## Mean nearest-neighbour distance, formation energy and density across crystals of space group C2/m

Calculations with SevenNet-l3i5+D3(BJ) in SevenNet gave the mean nearest-neighbour distance, formation energy and density listed here. The table holds 6 crystals of space group C2/m. Unlike the other columns, the mean atomic mass is not computed. The formula gives it.

| crystal | mean nearest-neighbour distance (Å) | mean atomic mass (u) | formation energy (eV/atom) | density (g/cm³) |
|---|---|---|---|---|
| In2Ge2O7 | 1.829 | 44.3 | -1.692 | 5.5 |
| MgZnH4O4 | 1.199 | 15.8 | -1.476 | 3.3 |
| SnH4N2F2 | 1.323 | 21.0 | -1.064 | 3.7 |
| Cd3Bi2S2Cl8 | 2.620 | 73.5 | -0.986 | 4.7 |
| Zn3Bi2S2Cl8 | 2.564 | 64.1 | -0.982 | 4.5 |
| Hg3Bi2S2Cl8 | 2.612 | 91.2 | -0.846 | 5.7 |

The mean nearest-neighbour distance ranges from 1.199 Å for MgZnH4O4 to 2.620 Å for Cd3Bi2S2Cl8. There is a tendency here. A larger mean nearest-neighbour distance mostly means a higher mean atomic mass.

The tendency does not hold for Cd3Bi2S2Cl8 and Hg3Bi2S2Cl8. The mean nearest-neighbour distance is 2.620 Å for Cd3Bi2S2Cl8 and 2.612 Å for Hg3Bi2S2Cl8. The mean atomic mass is 73.5 u for Cd3Bi2S2Cl8 and 91.2 u for Hg3Bi2S2Cl8, so lower for Cd3Bi2S2Cl8. Going down a group gives this series: Zn3Bi2S2Cl8 2.564 Å, Cd3Bi2S2Cl8 2.620 Å, Hg3Bi2S2Cl8 2.612 Å. The mean nearest-neighbour distance shows no steady trend.